I ran PBEsol calculations in the unnamed code for 10 films with (100) faces that contain oxygen. The table gives their maximum atomic spin moment, work function and mean nearest-neighbour distance.

```
crystal,crystal structure,film,max. spin moment of an atom (μB),work function (eV),mean nearest-neighbour distance (Å)
NiAsO4(100),I4_1md,9.3 Å,0.79,7.1,1.819
VO2(100),rutile,11.3 Å,0.98,5.7,1.840
Mg4NiO5(100),C2/m,4.3 Å,0.83,4.3,1.912
HfVO4(100),P2_1,14.4 Å,1.03,5.1,1.924
Ca3V3S2O7(100),–,"8 Å, S at the surface",1.10,4.8,1.979
CaRuO3(100),Pnma,5.5 Å,0.00,4.6,1.987
Nd2CuO4(100),I4/mmm,3.9 Å,2.64,4.1,2.075
Sr2FeCuSO3(100),P4/nmm,3.8 Å,3.48,3.8,2.106
Sr2CoCu2S2O2(100),I4/mmm,5.7 Å,1.93,3.6,2.192
Ba2CoAg2Se2O2(100),I4/mmm,8.1 Å,2.12,3.7,2.354
```

For maximum atomic spin moment, Sr2FeCuSO3(100) is at the top with 3.48 μB. CaRuO3(100) is at the bottom with 0.00 μB. Crystals with a larger mean nearest-neighbour distance mostly have a larger maximum atomic spin moment as well. It is a tendency, not a strict rule.

CaRuO3(100) and VO2(100) go against this. CaRuO3(100) has the larger mean nearest-neighbour distance, 1.987 Å against 1.840 Å. Yet its maximum atomic spin moment is smaller, 0.00 μB against 0.98 μB. Sr2CoCu2S2O2(100) and Nd2CuO4(100) form a further exception. Sr2CoCu2S2O2(100) has 2.192 Å for its mean nearest-neighbour distance and Nd2CuO4(100) has 2.075 Å, so the mean nearest-neighbour distance of Sr2CoCu2S2O2(100) is larger. Even so, Sr2CoCu2S2O2(100) has a maximum atomic spin moment of 1.93 μB, which is smaller than the 2.64 μB of Nd2CuO4(100). The mean maximum atomic spin moment is 2.68 μB for the 3 crystals that contain copper. It is 0.98 μB for all others.